Let's look at 18 crystals with the cubic perovskite structure. We use the unnamed code with PBEsol to calculate their lattice parameter a and band gap, and the table sums them up. The mean atomic mass in the table doesn't come from the calculations. We get it straight from the formula.

| crystal | mean atomic mass (u) | a (Å) | band gap (eV) |
|---|---|---|---|
| CsPbBr3 | 115.96 | 5.872 | 1.44 |
| CsHgBr3 | 114.64 | 5.532 | 0.00 |
| CsSnBr3 | 98.27 | 5.764 | 0.22 |
| CaHfSe3 | 91.10 | 5.123 | 0.08 |
| SrSnSe3 | 88.65 | 5.240 | 0.00 |
| SnPbO3 | 74.78 | 4.072 | 1.41 |
| TlMnCl3 | 73.13 | 4.948 | 0.67 |
| TaAgO3 | 67.36 | 3.951 | 1.62 |
| CaTiSe3 | 64.97 | 4.920 | 0.00 |
| CrPbO3 | 61.44 | 3.827 | 0.00 |
| BaRuO3 | 57.28 | 3.974 | 0.00 |
| KTaO3 | 53.61 | 3.985 | 2.14 |
| LaTiO3 | 46.95 | 3.906 | 0.00 |
| SrNbO3 | 45.70 | 4.018 | 0.00 |
| KCdF3 | 41.70 | 4.385 | 2.96 |
| MgSnO3 | 38.20 | 3.987 | 0.97 |
| SrVO3 | 37.31 | 3.809 | 0.00 |
| KNbO3 | 36.00 | 3.987 | 1.52 |

If we split the table, the 3 crystals that contain potassium average 2.21 eV in band gap, while the rest average 0.43 eV. Lattice parameter a goes up and down with no clear relation to band gap in these crystals.

Keep in mind that PBEsol usually underestimates band gaps compared with measurements.